## Mean nearest-neighbour distance and density in a set of crystals of space group P3m1

The table gives calculated mean nearest-neighbour distance and density for 17 crystals of space group P3m1. The calculations were done in VASP at the PBEsol level. Unlike the other columns, the mean atomic mass is taken from the formula and not from the calculations.

| crystal | mean nearest-neighbour distance (Å) | density (g/cm³) | mean atomic mass (u) |
|---|---|---|---|
| Ta3MoN2 | 2.14 | 14.25 | 111.1 |
| Cu2Ag2Au3Sn2 | 2.70 | 12.70 | 130.1 |
| TaNbAs2 | 2.59 | 9.74 | 105.9 |
| AlTlPt4P3I3 | 2.51 | 9.59 | 123.8 |
| TiNb3Co8 | 2.46 | 9.14 | 66.5 |
| InAg | 2.89 | 9.08 | 111.3 |
| InNi2CuSb | 2.51 | 8.90 | 83.5 |
| TiTaVC3 | 2.13 | 8.83 | 52.6 |
| AlGa4InN6 | 1.95 | 5.89 | 42.1 |
| Zn7CdO8 | 1.98 | 5.87 | 43.6 |
| B3SbAs2N2 | 1.77 | 5.42 | 41.5 |
| InBPN | 1.82 | 5.17 | 42.7 |
| InB2SbP2 | 2.15 | 4.94 | 53.4 |
| Zn5PbS6 | 2.36 | 4.76 | 60.5 |
| Zn5CdSe2S4 | 2.35 | 4.75 | 60.5 |
| Al4Ga2P5N | 2.25 | 3.06 | 34.7 |
| Mg7CdTe2S6 | 2.49 | 3.01 | 45.6 |

When we compare the mean nearest-neighbour distance with the mean atomic mass, we see that a larger mean nearest-neighbour distance usually comes with a higher mean atomic mass. Mg7CdTe2S6 and Ta3MoN2 depart from this pattern. The mean nearest-neighbour distance is larger for Mg7CdTe2S6 (2.49 Å) than for Ta3MoN2 (2.14 Å), yet the mean atomic mass of Mg7CdTe2S6, at 45.6 u, is lower than the 111.1 u found for Ta3MoN2. If we only looked at the mean nearest-neighbour distance, Ta3MoN2 and TiTaVC3 would seem alike (2.14 Å and 2.13 Å), but the mean atomic mass separates them clearly (111.1 u against 52.6 u).